Below are ionisation energy, electron affinity and minimum direct gap for 8 films that contain tellurium. All numbers come from our own LDA calculations in GPAW. We take structures that were relaxed beforehand with PBEsol, not with the method of these calculations.

```
crystal           crystal structure                     film  ionisation energy (eV)  electron affinity (eV)  minimum direct gap (eV)
MgZn2CdTe4(010)                  Cm                    4.4 Å                     5.7                    3.17                      2.5
GeTe(11-20)                     R3m                    4.2 Å                     4.6                    4.06                      0.7
MgZnCdTe3(10-10)             P6_3mc                    7.7 Å                     5.6                    3.95                      1.6
BaSrTe2(110)                      –  10 Å, Sr at the surface                     4.5                    3.00                      1.7
GaAgTe2(110)                  I-42d                   11.1 Å                     5.4                    4.24                      1.2
ZnBeTeS(010)                     Cm                    7.7 Å                     5.9                    3.42                      2.6
LiBiTeSe(100)                Pmn2_1                    6.7 Å                     5.1                    4.49                      0.7
Bi4Te3S3(010)                    Cm                    8.4 Å                     4.8                    4.00                      0.9
```

We see a general tendency for a larger electron affinity to go with a smaller minimum direct gap. Not every pair follows the pattern. For ZnBeTeS(010) and BaSrTe2(110), the electron affinities are 3.42 eV and 3.00 eV, so ZnBeTeS(010) has the larger electron affinity, yet the minimum direct gaps are 2.6 eV and 1.7 eV, and the minimum direct gap of ZnBeTeS(010) is the larger one. For the electron affinity, LiBiTeSe(100) leads the table with 4.49 eV, and BaSrTe2(110) comes last with 3.00 eV.